I ran PET-OMat-S+D3(BJ) calculations in UPET for 13 crystals that contain scandium, and the table gives the elastic constant C12, elastic constant C33, maximum zone-centre phonon frequency without LO shift and elastic constant C44 that came out of them.

```
crystal	structure	C12 (GPa)	C33 (GPa)	max. phonon at Γ, no LO shift (cm⁻¹)	C44 (GPa)
LuScCl6	R3	18	20.53	308.2	5
Sc2SeS2	P-3m1	27	71.42	371.6	2
ScAsTeSe2	R3m	29	66.74	261.0	38
Sc4CdAs4S	R3m	55	71.80	368.8	3
Sc2AlGaN4	P4/mmm	70	363.55	735.9	158
ScInCu2O4	R-3m	71	347.72	724.9	16
YScN2	I4_1/amd	79	370.82	487.0	132
Sc4InN5	I4/mmm	85	350.45	633.7	137
Y2Sc2InN5	R3m	106	344.44	602.9	105
ScInN2	P3m1	114	159.84	569.3	48
Sc2Al2InN5	R-3m	129	448.82	709.3	137
Sc2GaIn2N5	R3m	133	344.37	630.9	88
ScAlGaN3	P3m1	139	487.54	701.1	120
```

The highest maximum zone-centre phonon frequency without LO shift in the table belongs to Sc2AlGaN4, at 735.9 cm⁻¹, and the lowest to ScAsTeSe2, at 261.0 cm⁻¹. As a tendency, the maximum zone-centre phonon frequency without LO shift and the elastic constant C33 rise together in this table. Compare Sc2AlGaN4 with ScAlGaN3. Although Sc2AlGaN4 has the higher maximum zone-centre phonon frequency without LO shift, 735.9 cm⁻¹ against 701.1 cm⁻¹, its elastic constant C33 of 363.55 GPa is lower than that of ScAlGaN3, 487.54 GPa. Averaged over the 8 crystals that contain nitrogen, the maximum zone-centre phonon frequency without LO shift is 633.8 cm⁻¹, compared with 406.9 cm⁻¹ for the remaining crystals.